Computed bulk modulus and minimum optical phonon frequency across crystals that contain indium

Set: 11 crystals that contain indium. Quantities: bulk modulus and minimum optical phonon frequency. Source: PBE calculations in the unnamed code. The mean atomic mass was not computed in these runs. It is set by the composition.

| crystal | mean atomic mass (u) | bulk modulus (GPa) | min. optical phonon at Γ (cm⁻¹) |
|---|---|---|---|
| GaIn2BiSb2 (Cm) | 125.31 | 36.3 | 30.5 |
| AlIn3Sb2P2 (Amm2) | 84.61 | 49.2 | 37.0 |
| AlGaIn2Se6 (R3) | 80.02 | 61.1 | 50.9 |
| InP (wurtzite) | 72.90 | 59.4 | 52.0 |
| MgIn2As2 (R-3m) | 80.76 | 46.5 | 52.3 |
| In2CdO4 (spinel) | 58.01 | 126.0 | 83.1 |
| In5BN6 (Cm) | 55.75 | 139.2 | 84.8 |
| ScAlIn2N4 (P2/m) | 44.70 | 185.9 | 117.3 |
| Al2InN3 (Cmc2_1) | 35.13 | 168.1 | 126.0 |
| InB3O6 (C2) | 24.32 | 90.4 | 127.6 |
| Sc3In2N5 (C2/m) | 43.45 | 181.3 | 140.0 |

A higher minimum optical phonon frequency usually goes with a higher bulk modulus in this table. Not all pairs follow the trend. MgIn2As2 has a higher minimum optical phonon frequency than AlGaIn2Se6 (52.3 cm⁻¹ vs. 50.9 cm⁻¹). Its bulk modulus is lower, though: 46.5 GPa vs. 61.1 GPa. Not every crystal here is known to be makeable. Some exist only on paper. These calculations do not settle that question.